My calculations with PBEsol in VASP gave the outward shift of the neighbours and defect formation energy of the 15 point defects in crystals that contain nitrogen shown in the table.

```
crystal    crystal structure                                                                 defect  mean outward shift of neighbours (Å)  defect formation energy (eV)
TaNb2CN2               P-6m2  C vacancy, +1.5% biaxial strain in the (0001) plane, cell of 23 atoms                                 0.035                          2.13
TaNb4N5                P-6m2                      Ta-on-Nb antisite (site 1 of 2), cell of 40 atoms                                -0.009                          0.03
Hf2Ti2C3N                R3m                                      C-on-N antisite, cell of 32 atoms                                -0.011                          2.10
In2PN                    R3m                             In vacancy (next to 1 N), cell of 27 atoms                                 0.102                          1.68
SrSiN2                P2_1/c                                           Sr vacancy, cell of 31 atoms                                 0.120                          5.74
ZrHf2CN2               P-3m1                                    Zr-on-Hf antisite, cell of 24 atoms                                 0.021                          0.15
AlN              zinc blende                                            N vacancy, cell of 53 atoms                                 0.022                          2.81
Al2PN                    R3m                       P-on-Al antisite (4-fold site), cell of 28 atoms                                -0.218                          1.63
Si2GeN4                   Cc                                    Si-on-Ge antisite, cell of 28 atoms                                -0.086                         -2.44
Al2GaInN4                 Cm                                     N-on-Ga antisite, cell of 32 atoms                                 0.074                          6.39
Al4InN5                  R3m                              N vacancy (site 1 of 5), cell of 39 atoms                                -0.073                          1.46
GaAlN2                  R-3m                                    Ga-on-Al antisite, cell of 32 atoms                                 0.034                          2.51
AlIn2N3                 P3m1                      In-on-Al antisite (site 2 of 2), cell of 36 atoms                                 0.207                          2.23
YScInN3                 P3m1                                           In vacancy, cell of 23 atoms                                 0.118                          5.20
Si5GeN8                F-43m                      Ge-on-Si antisite (6-fold site), cell of 28 atoms                                 0.064                          2.91
```

As far as I can see, the outward shift of the neighbours tends to be larger where the defect formation energy is higher, with some exceptions. An example that breaks the pattern is the N vacancy in AlN compared with the In vacancy in In2PN. Its defect formation energy (2.81 eV) is higher than that of the In vacancy in In2PN (1.68 eV), and still its outward shift of the neighbours (0.022 Å) is smaller than the 0.102 Å of the In vacancy in In2PN. The N-on-Ga antisite in Al2GaInN4 is another exception: its defect formation energy is higher than that of the In-on-Al antisite in AlIn2N3 (6.39 eV against 2.23 eV), but its outward shift of the neighbours is smaller (0.074 Å against 0.207 Å). The outward shift of the neighbours ranges from -0.218 Å for the P-on-Al antisite in Al2PN to 0.207 Å for the In-on-Al antisite in AlIn2N3.

All defects I considered are neutral. Their energies refer to atoms exchanged with the pure elements.